## Results for films that contain oxygen, mean nearest-neighbour distance, band gap and ionisation energy

For 14 films that contain oxygen, I calculated mean nearest-neighbour distance, band gap and ionisation energy with r2SCAN+rVV10 in the unnamed plane-wave code, and the table collects them.

| crystal | crystal structure | film | mean nearest-neighbour distance (Å) | band gap (eV) | ionisation energy (eV) |
|---|---|---|---|---|---|
| WO3(100) | P4/ncc | 10.5 Å | 1.777 | 1.85 | 8.963 |
| MoPbO4(001) | I4_1/a | 12.0 Å | 1.892 | 2.81 | 7.195 |
| TaVO5(010) | P2_1/m | 3.7 Å | 1.751 | 2.24 | 7.193 |
| TaInO4(001) | P2/c | 10.4 Å | 1.935 | 3.33 | 7.051 |
| NbVO5(010) | Cm | 5.5 Å | 1.735 | 2.07 | 6.860 |
| YVO4(101) | I4_1/a | 9.1 Å | 1.797 | 3.41 | 6.382 |
| HfTiO4(100) | C2/m | 5.1 Å | 1.936 | 3.23 | 6.265 |
| YTaO4(110) | C2/c | 14.2 Å | 1.955 | 4.47 | 5.529 |
| Mn2As2O7(110) | C2/m | 15.7 Å | 1.758 | 1.30 | 5.483 |
| Cu4SeO(110) | P-43m | 6.6 Å | 1.943 | 0.72 | 5.290 |
| K2Ge2Pb2O7(10-10) | P-3 | 10.0 Å | 1.954 | 2.82 | 5.050 |
| CdO(001) | rock salt | 4.7 Å | 2.335 | 0.41 | 5.011 |
| SrNiO3(10-10) | P6_3mc | 18.5 Å | 2.009 | 1.60 | 4.494 |
| Y2O3(0001) | R-3c | 10.1 Å | 2.165 | 2.88 | 3.774 |

There is a tendency for mean nearest-neighbour distance and ionisation energy to move in opposite directions: where the mean nearest-neighbour distance is larger, the ionisation energy is usually lower. TaInO4(001) goes against this: its mean nearest-neighbour distance is larger than that of Mn2As2O7(110) (1.935 Å against 1.758 Å), yet its ionisation energy is higher, 7.051 eV against 5.483 eV. The same thing happens with WO3(100) and NbVO5(010). Although WO3(100) has a larger mean nearest-neighbour distance (1.777 Å vs. 1.735 Å), its ionisation energy is higher, with 8.963 eV for WO3(100) against 6.860 eV for NbVO5(010).